Mean nearest-neighbour distance, net spin moment per atom and surface energy for a set of films with (100) faces

For 10 films with (100) faces, we calculated the mean nearest-neighbour distance, net spin moment per atom and surface energy with PBEsol in the unnamed plane-wave code, and the results are collected in the table below.

```
crystal         crystal structure    film  mean nearest-neighbour distance (Å)  net moment per atom (μB)  surface energy (J/m²)
Mn2Fe2Co(100)                C2/m   5.7 Å                               2.3913                       2.5                   3.33
TiVO4(100)                P-42_1m   4.6 Å                               1.7912                       0.2                   0.82
CsCuBrCl2(100)               Cmcm   7.2 Å                               2.6246                       0.2                   0.15
V2CuO6(100)                   P-1   3.5 Å                               1.7115                       0.1                   0.29
NaMnP(100)                 P4/nmm  11.1 Å                               2.4678                       0.6                   1.16
CaRuO3(100)                  Pnma  11.1 Å                               2.0095                       0.3                   1.39
Ni5Pd(100)                   C2/m  15.1 Å                               2.4186                       0.6                   2.46
YMn2GeC(100)                 Cmcm   7.4 Å                               2.0514                       0.6                   2.21
MnFeB2(100)                Pmn2_1   8.9 Å                               1.9284                       0.8                   3.53
Ti3Cr2N5(100)                C2/m  12.8 Å                               1.9586                       0.3                   2.70
```

Among the crystals listed, the highest surface energy is found for MnFeB2(100), at 3.53 J/m², while CsCuBrCl2(100) has the lowest, at 0.15 J/m². Across the table, surface energy and net spin moment per atom broadly rise together. One departure from this trend involves Ti3Cr2N5(100) and NaMnP(100): although the surface energy of Ti3Cr2N5(100) is higher (2.70 J/m² versus 1.16 J/m²), its net spin moment per atom, 0.3 μB, is smaller than that of NaMnP(100), 0.6 μB. A mean surface energy of 0.83 J/m² is found for the 3 crystals that contain oxygen, and one of 2.22 J/m² for all others.